Defect formation energy, maximum shift of a host atom and outward shift of the neighbours across a set of point defects in crystals that contain phosphorus

For 12 point defects in crystals that contain phosphorus the table gives defect formation energy, maximum shift of a host atom and outward shift of the neighbours. The numbers were calculated with SevenNet-0, run in SevenNet.

```
crystal      crystal structure                                                                defect  defect formation energy (eV)  max. shift of a host atom (Å)  mean outward shift of neighbours (Å)
BeCdSi2P4                  I-4                                          Cd vacancy, cell of 31 atoms                         1.675                          0.363                                -0.356
GaP                       R-3m                                          Ga vacancy, cell of 27 atoms                         1.036                          0.177                                -0.053
Ga2In4As3P3                 Cm                             P vacancy (site 3 of 3), cell of 35 atoms                         1.850                          0.533                                -0.150
Al3B2AsP4                  R3m                      B-on-Al antisite (site 3 of 3), cell of 40 atoms                         0.414                          0.322                                -0.262
GaBP2                      R3m  Ga vacancy, +1% biaxial strain in the (0001) plane, cell of 27 atoms                         1.094                          0.396                                -0.268
BP                    wurtzite                                           B vacancy, cell of 35 atoms                         1.962                          0.075                                -0.071
Sr2AgAuP2                P-6m2                                    P-on-Ag antisite, cell of 24 atoms                         0.377                          0.114                                -0.040
Ga4As3P                  P-43m                                    As-on-P antisite, cell of 32 atoms                         0.196                          0.073                                 0.073
AlIn4P5                     Cm                            In vacancy (site 4 of 4), cell of 29 atoms                         2.615                          0.432                                -0.372
Y2PCl3                  P4/mmm                                           P vacancy, cell of 23 atoms                         2.171                          0.169                                 0.169
In2AsP                   P-4m2                                    P-on-In antisite, cell of 32 atoms                         1.117                          0.249                                -0.221
Al5As2P3                   R3m                             P vacancy (site 3 of 3), cell of 29 atoms                         3.801                          0.527                                -0.321
```

The P vacancy in Y2PCl3 has the largest outward shift of the neighbours in the table, 0.169 Å, while the In vacancy in AlIn4P5 has the smallest, -0.372 Å. Maximum shift of a host atom and outward shift of the neighbours roughly move against each other: where the maximum shift of a host atom is larger, the outward shift of the neighbours is mostly smaller. Compare the P vacancy in Ga2In4As3P3 and the Cd vacancy in BeCdSi2P4. The maximum shift of a host atom of the P vacancy in Ga2In4As3P3 is larger (0.533 Å against 0.363 Å), but its outward shift of the neighbours is larger (-0.150 Å against -0.356 Å). The mean outward shift of the neighbours is -0.318 Å for the 3 crystals that contain aluminium and -0.102 Å for all the others.